**Outward shift of the neighbours, defect formation energy and maximum shift of a host atom of point defects in crystals that contain titanium**

We ran MACE-MPA-0 in MACE on 11 point defects in crystals that contain titanium. What came out is the outward shift of the neighbours, defect formation energy and maximum shift of a host atom you see in the table.

| crystal | crystal structure | defect | mean outward shift of neighbours (Å) | defect formation energy (eV) | max. shift of a host atom (Å) |
|---|---|---|---|---|---|
| TiTaAl4 | Imma | Al vacancy (site 1 of 4), cell of 23 atoms | -0.036 | 2.129 | 0.1 |
| TiAlCu6 | Pmm2 | Al-on-Ti antisite, cell of 32 atoms | -0.026 | -0.565 | 0.0 |
| Ti2ReB2 | P4/mbm | Re-on-Ti antisite, cell of 30 atoms | -0.013 | 1.045 | 0.0 |
| TiAl6W | P4/mmm | W-on-Ti antisite, cell of 32 atoms | -0.004 | 0.897 | 0.0 |
| TiSe | Pnma | Ti vacancy, cell of 31 atoms | 0.003 | 0.703 | 0.2 |
| YTiGe | P4/nmm | Y vacancy, cell of 23 atoms | 0.009 | 2.787 | 0.1 |
| TiCrC2 | R-3m | Cr vacancy, cell of 27 atoms | 0.057 | 4.560 | 0.1 |
| SrTiO3 | cubic perovskite | Ti vacancy, cell of 34 atoms | 0.105 | 14.281 | 0.2 |
| CdTiO3 | Imma | Cd vacancy, cell of 39 atoms | 0.136 | 3.550 | 0.1 |
| Hf3TiO8 | I-42m | O vacancy (3-fold site), cell of 23 atoms | 0.137 | 5.212 | 0.3 |
| ZrHf2TiO8 | Pm | O vacancy (next to 2 Hf and 1 Ti), cell of 23 atoms | 0.181 | 4.636 | 0.5 |

Now compare the outward shift of the neighbours with the defect formation energy. A larger outward shift of the neighbours mostly comes with a higher defect formation energy. But look at the Ti vacancy in TiSe and the Al vacancy in TiTaAl4. The Ti vacancy in TiSe has the larger outward shift of the neighbours, 0.003 Å against -0.036 Å. Yet its defect formation energy is lower: 0.703 eV against 2.129 eV. There are 4 crystals here that contain oxygen. On average their defect formation energy is 6.920 eV, against 1.651 eV for the remaining ones.

The defect energies are for neutral defects. The reference is the pure elements, which the atoms are exchanged with.